Values of substitution energy and distance to the site's neighbours in point defects in crystals that contain manganese

The table below lists the substitution energy and distance to the site's neighbours of 17 point defects in crystals that contain manganese, all calculated with PET-OMat-S in UPET.

| crystal | crystal structure | defect | substitution energy (eV) | mean distance to neighbours (Å) |
|---|---|---|---|---|
| MnB2 | P6/mmm | V-doped, cell of 24 atoms | −1.152 | 2.2826 |
| MgMn | CsCl type | Cu-doped, cell of 32 atoms | −0.547 | 2.7592 |
| Ti2MnOs | Heusler | Co-doped, cell of 32 atoms | −0.532 | 2.6530 |
| MnAl12 | Im-3 | Re-doped, cell of 52 atoms | −0.407 | 2.7207 |
| Mn3Cd2Te5 | R3m | Se-doped, cell of 30 atoms | −0.406 | 2.6346 |
| Mn3Al10 | P6_3/mmc | Co-doped, cell of 26 atoms | −0.399 | 2.6173 |
| Mn2SeS | R-3m | Br-doped, cell of 28 atoms | 0.181 | 2.8335 |
| MnPtSb | half-Heusler | Ge-doped, cell of 24 atoms | 0.196 | 2.6145 |
| MnZn | CsCl type | Cu-doped, cell of 32 atoms | 0.255 | 2.5842 |
| BaMn2As2 | I4/mmm | Y-doped, cell of 25 atoms | 0.455 | 3.5991 |
| MgMn2Te3 | P-3m1 | Bi-doped, cell of 36 atoms | 0.598 | 3.1968 |
| Mn2CoGe | F-43m | Mo-doped, cell of 32 atoms | 0.679 | 2.5184 |
| MnRhSb | half-Heusler | In-doped, cell of 24 atoms | 0.815 | 2.6949 |
| MnPd | CsCl type | Cr-doped, cell of 32 atoms | 0.847 | 2.7264 |
| MnNi | CsCl type | Ag-doped, cell of 32 atoms | 1.354 | 2.6194 |
| NaMnCl3 | R-3 | Fe-doped, cell of 30 atoms | 1.366 | 2.5067 |
| MnCd3Te4 | Pmm2 | Bi-doped, cell of 32 atoms | 1.592 | 2.8402 |

In this table the substitution energy and the distance to the site's neighbours show no clear relation to each other.

The defects are neutral, and their energies refer to atoms exchanged with the pure elements.